### Calculated band gap, elastic constant C12, Young's modulus and volume per atom for crystals that contain indium

Each row is one of 11 crystals that contain indium. The band gap, elastic constant C12, Young's modulus and volume per atom come from calculations with r2SCAN+D3(BJ). The program was GPAW.

| crystal | structure | band gap (eV) | C12 (GPa) | Young's modulus (GPa) | volume per atom (Å³) |
|---|---|---|---|---|---|
| LiInTe2 | I-42d | 1.982 | 21.33 | 31.3 | 32.5 |
| AlGaInP3 | P3m1 | 1.588 | 52.54 | 116.5 | 21.9 |
| GaInS2 | P-6m2 | 1.526 | 30.77 | 49.3 | 23.9 |
| InP | wurtzite | 1.180 | 52.57 | 88.5 | 25.3 |
| InP | zinc blende | 1.097 | 56.17 | 89.5 | 25.4 |
| AlInTe2 | P-6m2 | 1.012 | 19.29 | 35.9 | 33.4 |
| LaInTe3 | P3m1 | 0.678 | 21.81 | 31.5 | 38.1 |
| GaIn3Te4 | P3m1 | 0.605 | 18.33 | 35.0 | 34.3 |
| AlGaInAs3 | P3m1 | 0.471 | 48.29 | 96.7 | 24.3 |
| Li3In | Fm-3m | 0.000 | 22.64 | 41.7 | 17.7 |
| LiIn | CsCl type | 0.000 | 32.78 | 59.6 | 18.6 |

InP (zinc blende) has the highest elastic constant C12 in the table, at 56.17 GPa. GaIn3Te4 has the lowest elastic constant C12, at 18.33 GPa. On the whole, a crystal with a higher elastic constant C12 also has a higher Young's modulus. This is a tendency, not a law. Compare LiInTe2 and GaIn3Te4. LiInTe2 has the higher elastic constant C12, 21.33 GPa against 18.33 GPa. But its Young's modulus, 31.3 GPa, is lower than the 35.0 GPa of GaIn3Te4. 3 crystals in the table contain phosphorus. Their mean elastic constant C12 is 53.76 GPa. The rest average 26.91 GPa.